This memo covers 10 films that contain aluminium. Their ionisation energy, band gap and electron affinity come from HSE06@PBE calculations run in GPAW 26.7.0 and are given in the table that follows. Keep in mind that the geometries come from an earlier relaxation with PBEsol.

```
crystal         crystal structure                    film  ionisation energy (eV)  band gap (eV)  electron affinity (eV)
AlGaS3(100)                  C2/m                  22.7 Å                     6.9          1.848                    5.00
Al5AsP4(100)                  I-4                   4.4 Å                     5.5          0.660                    4.87
Al2SbAs(110)                    –  9 Å, As at the surface                     5.3          1.423                    3.89
Al2InAs3(100)               I-4m2                   8.2 Å                     5.5          1.675                    3.85
AlInTeC(11-20)                R3m                   7.7 Å                     5.3          1.634                    3.69
AlIn3P4(11-20)               P3m1                  10.2 Å                     5.8          2.168                    3.61
AlIn2SbP2(100)               Imm2                   4.2 Å                     5.5          2.045                    3.43
GaAlN2(100)                Pmn2_1                   6.3 Å                     6.8          3.602                    3.16
YAlO3(11-20)                 P3m1                   5.0 Å                     7.3          5.046                    2.29
AlBiO3(11-20)                 R3c                   5.4 Å                     5.7          3.785                    1.88
```

In most rows, a larger electron affinity is paired with a smaller band gap. Treat this as a tendency, not a rule. A counterexample: AlGaS3(100) (electron affinity 5.00 eV, band gap 1.848 eV) and Al2SbAs(110) (electron affinity 3.89 eV, band gap 1.423 eV). The electron affinity of AlGaS3(100) is larger, yet its band gap is larger. Of the crystals listed, YAlO3(11-20) has the largest band gap (5.046 eV) and Al5AsP4(100) has the smallest band gap (0.660 eV). The 3 crystals that contain arsenic have a mean band gap of 1.253 eV. The others average 2.875 eV.